This table lists 10 point defects in crystals that contain germanium with their maximum shift of a host atom and outward shift of the neighbours. All values were calculated with PBEsol in GPAW 26.7.0.

\begin{tabular}{lrrrr}
\hline
crystal & crystal structure & defect & max. shift of a host atom (Å) & mean outward shift of neighbours (Å) \\
\hline
SiGeC & P3m1 & C-on-Ge antisite (next to 4 C), cell of 24 atoms & 0.395 & -0.37 \\
SiGe3 & P3m1 & Si vacancy (site 2 of 3), cell of 47 atoms & 0.641 & -0.34 \\
SiGe2Sn & Cm & Si-on-Sn antisite (site 2 of 3), cell of 36 atoms & 0.186 & -0.17 \\
SiGe2 & Imma & Si-on-Ge antisite (next to 2 Ge and 2 Si), cell of 30 atoms & 0.041 & -0.04 \\
SiGe & Pmma & Si-on-Ge antisite, cell of 32 atoms & 0.040 & -0.04 \\
Si2Ge3Sn & P3m1 & Si-on-Ge antisite (next to 4 Ge), cell of 24 atoms & 0.044 & -0.04 \\
Si3Ge3N8 & C2 & Ge vacancy (site 2 of 2), cell of 27 atoms & 0.096 & -0.02 \\
SiGe7 & Amm2 & Ge-on-Si antisite, cell of 32 atoms & 0.042 & 0.04 \\
Ge7Sn & P3m1 & Sn-on-Ge antisite (site 2 of 7), cell of 32 atoms & 0.164 & 0.11 \\
Si5Ge & Pm & Si vacancy (site 10 of 10), cell of 23 atoms & 0.817 & 0.18 \\
\hline
\end{tabular}

At the top end of the outward shift of the neighbours range stands the Si vacancy in Si5Ge with 0.18 Å. The bottom end is the C-on-Ge antisite in SiGeC with -0.37 Å. Between maximum shift of a host atom and outward shift of the neighbours there is no evident trend across the listed crystals.